The following values of minimum direct gap, volume per atom, density and effective hole mass were computed for 9 crystals that contain oxygen. All calculations were performed with HSE06 in VASP.

| crystal | minimum direct gap (eV) | volume per atom (Å³) | density (g/cm³) | hole mass (mₑ) |
|---|---|---|---|---|
| Na2InH4O4F (P4/nmm) | 5.1 | 12.659 | 2.71 | 4.3 |
| GeO2 (P4_12_12) | 5.5 | 15.618 | 3.71 | 2.8 |
| HfCd4SiO8 (P2/m) | 2.8 | 12.017 | 7.74 | 2.4 |
| Cd4SiGeO8 (P2/m) | 2.4 | 11.199 | 7.18 | 2.1 |
| MgAlNO (Pmc2_1) | 4.7 | 11.072 | 3.05 | 1.4 |
| CaO (rock salt) | 5.7 | 13.892 | 3.35 | 0.8 |
| NaTaO2 (P6_3/mmc) | 2.4 | 10.834 | 9.04 | 0.6 |
| ScTaSn2O6 (Fm-3m) | 2.8 | 13.277 | 7.00 | 0.4 |
| Cs2Pb2O3 (R-3m) | 2.1 | 27.780 | 6.22 | 0.3 |

On the whole, a higher density is accompanied by a smaller minimum direct gap, though some exceptions occur. The trend does not hold for HfCd4SiO8 and Cs2Pb2O3: although HfCd4SiO8 has the higher density of the two (7.74 g/cm³ against 6.22 g/cm³), its minimum direct gap of 2.8 eV is larger than the 2.1 eV of Cs2Pb2O3. A second departure from the trend is seen for GeO2 and MgAlNO. Here the higher density is held by GeO2, at 3.71 g/cm³ as opposed to 3.05 g/cm³, whereas its minimum direct gap of 5.5 eV is larger than the value of 4.7 eV calculated for MgAlNO. The largest minimum direct gap in the table is found for CaO, at 5.7 eV, and the smallest minimum direct gap for Cs2Pb2O3, at 2.1 eV.